# Minimum direct gap and mean nearest-neighbour distance of crystals that contain boron

For 7 crystals that contain boron, minimum direct gap and mean nearest-neighbour distance were computed at the r2SCAN level with the unnamed code, as listed below.

| crystal | minimum direct gap (eV) | mean nearest-neighbour distance (Å) |
|---|---|---|
| ScGaB2O6 (R-3) | 5.1 | 1.514 |
| In6BSb7 (R3) | 0.2 | 2.638 |
| B4AsP3 (R3m) | 3.0 | 1.970 |
| ScInB2O6 (R-3) | 5.1 | 1.531 |
| LuScB2O6 (R-3) | 5.0 | 1.538 |
| In2BAsP2 (Cm) | 0.5 | 2.211 |
| AlBAs2 (P3m1) | 0.3 | 2.211 |

A larger minimum direct gap tends to go with a smaller mean nearest-neighbour distance in this set. The 3 crystals that contain oxygen have a mean minimum direct gap of 5.1 eV, the others one of 1.0 eV.